**Elastic constant C11, band gap and elastic constant C13 of crystals of space group P-3m1: calculated values**

The following table holds the elastic constant C11, band gap and elastic constant C13 of 9 crystals of space group P-3m1. The values come from calculations in VASP with PBE.

| crystal | C11 (GPa) | band gap (eV) | C13 (GPa) |
|---|---|---|---|
| NaAu3O2 | 26 | 1.37 | 8 |
| CdPb2Te3 | 62 | 0.19 | 32 |
| SrMg2Sb2 | 75 | 0.98 | 20 |
| Cd2SnSe3 | 90 | 0.00 | 42 |
| LaScAl2O6 | 215 | 3.50 | 144 |
| In2O3 | 238 | 0.54 | 94 |
| LuYO3 | 251 | 4.22 | 98 |
| AlGa2InO6 | 273 | 1.97 | 112 |
| ZrMoN2 | 444 | 0.00 | 172 |

The table shows no clear relation between the elastic constant C13 and the band gap. A mean band gap of 2.32 eV is found for the 5 crystals that contain oxygen, compared with 0.29 eV for the rest.